This table summarizes longitudinal speed of sound and minimum optical phonon frequency of 9 crystals of space group Imm2, as computed at the PBEsol level with Quantum ESPRESSO.

| crystal | longitudinal speed of sound (km/s) | min. optical phonon at Γ (cm⁻¹) |
|---|---|---|
| Ga2InSb3 | 3.85 | 43.11 |
| In3SbAsP | 4.01 | 39.81 |
| Ga3SbAsP | 4.84 | 56.57 |
| LaScInN3 | 4.84 | 98.32 |
| Al3SbAsP | 5.75 | 69.45 |
| Al3As2P | 6.35 | 92.43 |
| Ga2BP3 | 7.07 | 101.95 |
| B3SbAsP | 7.57 | 137.50 |
| TiMoN2 | 9.56 | 253.44 |

Among all entries, TiMoN2 has the highest longitudinal speed of sound at 9.56 km/s, while Ga2InSb3 has the lowest at 3.85 km/s. Crystals with a higher longitudinal speed of sound tend to have a higher minimum optical phonon frequency as well. This does not hold for Al3SbAsP and LaScInN3: Al3SbAsP has the higher longitudinal speed of sound (5.75 km/s against 4.84 km/s), but its minimum optical phonon frequency is lower (69.45 cm⁻¹ against 98.32 cm⁻¹). Crystals that contain indium (3 in total) have a mean longitudinal speed of sound of 4.23 km/s, against 6.86 km/s for the others.